Listed here are 10 bromine-doped crystals with their change in volume per atom and substitution energy, calculated with PBEsol in GPAW.

```
crystal     crystal structure                                                             defect  change in volume (%)  substitution energy (eV)
Cu3TeS3Cl                 R3m                                         Br-doped, cell of 32 atoms                  0.69                       0.3
LiGaS2                  P-3m1                                         Br-doped, cell of 36 atoms                  1.81                       0.2
ZnS                       R3m  Br-doped, −1% biaxial strain in the (111) plane, cell of 32 atoms                  2.04                       2.1
TaTeF2                 P4/mmm                                         Br-doped, cell of 32 atoms                 −0.49                      −0.8
Cu2ZnSnSe4              I-42m                                         Br-doped, cell of 32 atoms                  1.48                       0.2
ZnHgS2                     Cm                                         Br-doped, cell of 36 atoms                  3.03                       0.7
ZnTe                 wurtzite                                         Br-doped, cell of 36 atoms                  0.64                       0.7
CsI                 rock salt                                         Br-doped, cell of 32 atoms                 −0.98                      −0.3
SnTe                rock salt                                         Br-doped, cell of 32 atoms                  0.29                       0.0
Li2Cu2TeSe               P4mm                                         Br-doped, cell of 24 atoms                 −0.26                       0.3
```

The largest change in volume per atom in the table is that of Br-doped ZnHgS2, 3.03 %. The smallest is that of Br-doped CsI, −0.98 %. Crystals with a larger change in volume per atom mostly have a higher substitution energy as well. Br-doped LiGaS2 and Br-doped ZnTe go against this tendency. The change in volume per atom of Br-doped LiGaS2 is larger (1.81 % against 0.64 %), yet its substitution energy is lower (0.2 eV against 0.7 eV). Br-doped Cu2ZnSnSe4 and Br-doped Li2Cu2TeSe are also an exception. Br-doped Cu2ZnSnSe4 has the larger change in volume per atom (1.48 % against −0.26 %), yet its substitution energy is lower (0.2 eV against 0.3 eV). Crystals that contain sulfur (4 of them) have a mean change in volume per atom of 1.89 %, compared with 0.11 % for the others.

Defect energies are given for neutral defects, with atoms exchanged with the pure elements.